Listed below are 16 crystals of three elements together with their elastic constant C44 and elastic constant C11. All values were calculated with PET-OMat-S using UPET.

```
crystal       structure  C44 (GPa)  C11 (GPa)
InAgSe2          P4/nmm          8      81.92
NbCrC2           P4/mmm         95     383.17
Ta2GaC              R3m        124     329.29
TaIrGe     half-Heusler         69     253.49
Mg2TiO4          spinel         82     227.05
MnFe3Co10          P3m1         71     237.15
NaSmS2           P4/mmm         22      96.37
CuAuSn2           P-31m         35     110.37
In6SbAs5           P3m1         21      81.15
GaInSb2            P3m1         18      68.37
SrTi2Si2          P-3m1         29      76.70
Mn5Co4Pt         P4/mmm        108     261.18
VCr2N3            P-3m1        150     447.78
AuIrTe2            R-3m         12     107.91
KNa2Bi          Heusler         12      23.91
Mn2Re2O7          Fd-3m         79     257.54
```

The highest elastic constant C11 in the table is found for VCr2N3 (447.78 GPa), the lowest for KNa2Bi (23.91 GPa). Crystals with a higher elastic constant C44 tend to have a higher elastic constant C11 as well. SrTi2Si2 and AuIrTe2 go against this. Although the elastic constant C44 of SrTi2Si2 (29 GPa) is higher than that of AuIrTe2 (12 GPa), a lower elastic constant C11 is obtained for SrTi2Si2: 76.70 GPa against 107.91 GPa. The 3 crystals that contain indium have a mean elastic constant C11 of 77.15 GPa, the others one of 216.30 GPa.